The Young's modulus, density and bulk modulus of crystals of space group Pmmm

Here we look at 15 crystals of space group Pmmm. For each one, the table gives the Young's modulus, density and bulk modulus as calculated with SevenNet-l3i5 using SevenNet.

| crystal | Young's modulus (GPa) | density (g/cm³) | bulk modulus (GPa) |
|---|---|---|---|
| HfSiGeSnO8 | 261 | 6.67 | 212.6 |
| Hf2SiSnO8 | 254 | 7.53 | 224.2 |
| CrFeNi2 | 230 | 8.45 | 220.8 |
| Co3Ni7PdPt | 224 | 10.46 | 215.4 |
| Ir2RuWO8 | 218 | 9.78 | 236.5 |
| MnCoNiPt | 198 | 12.04 | 155.3 |
| CoNiCuPt | 198 | 12.58 | 208.3 |
| MnFeCoPt | 197 | 12.08 | 193.0 |
| MnFeCo2Ni2Pd2 | 183 | 9.35 | 162.6 |
| FeCoNiPd | 177 | 9.46 | 162.6 |
| Co3Pd3Si2 | 168 | 8.95 | 183.6 |
| CoCu3 | 156 | 8.93 | 191.1 |
| HfRu2W | 61 | 14.33 | 206.9 |
| ZrTi3Si4 | 50 | 4.60 | 119.4 |
| Cd3CS | 31 | 5.95 | 55.6 |

As a general pattern, the Young's modulus tends to be higher where the bulk modulus is higher. Some crystals may not follow it. Looking closely, HfRu2W and MnCoNiPt do not fit the pattern. The bulk modulus is 206.9 GPa for HfRu2W and 155.3 GPa for MnCoNiPt, while the Young's modulus is 61 GPa for HfRu2W and 198 GPa for MnCoNiPt, so the Young's modulus of HfRu2W is lower. Of the crystals listed, 3 contain oxygen. Their mean Young's modulus is 244 GPa, while the others have a mean of 156 GPa. Looking down the column, HfSiGeSnO8 has the highest Young's modulus in the table (261 GPa), while Cd3CS has the lowest (31 GPa).